**Mean nearest-neighbour distance and density, crystals of three elements**

Mean nearest-neighbour distance and density of 10 crystals of three elements, from RPBE calculations in Quantum ESPRESSO. Mean atomic mass comes from the formula alone.

| crystal | structure | mean nearest-neighbour distance (Å) | density (g/cm³) | mean atomic mass (u) |
|---|---|---|---|---|
| TaVN | P3m1 | 2.083 | 11.0 | 82.0 |
| InPtSn | half-Heusler | 2.830 | 10.2 | 142.9 |
| TaNbSb2 | Imm2 | 2.818 | 9.9 | 129.3 |
| HfTiN2 | P4/mmm | 2.216 | 9.6 | 63.6 |
| Co2AgSn | Heusler | 2.708 | 9.4 | 86.1 |
| Al3RhRu2 | P-3m1 | 2.608 | 7.8 | 64.3 |
| LiTaO3 | R3c | 1.965 | 7.0 | 47.2 |
| GaCd3N | Pm-3m | 2.534 | 6.8 | 84.2 |
| Al3InN4 | P3m1 | 1.934 | 4.3 | 31.5 |
| Si4Ge3C | P-43m | 2.175 | 3.8 | 42.8 |

Density ranges from 3.8 g/cm³ for Si4Ge3C to 11.0 g/cm³ for TaVN. Crystals with a higher density mostly have a higher mean atomic mass. HfTiN2 and GaCd3N go against this. HfTiN2 has the higher density (9.6 g/cm³ against 6.8 g/cm³) but a lower mean atomic mass (63.6 u against 84.2 u). More room per atom (20.5 Å³ for GaCd3N, 11.0 Å³ for HfTiN2) makes GaCd3N the less dense crystal, even with heavier atoms.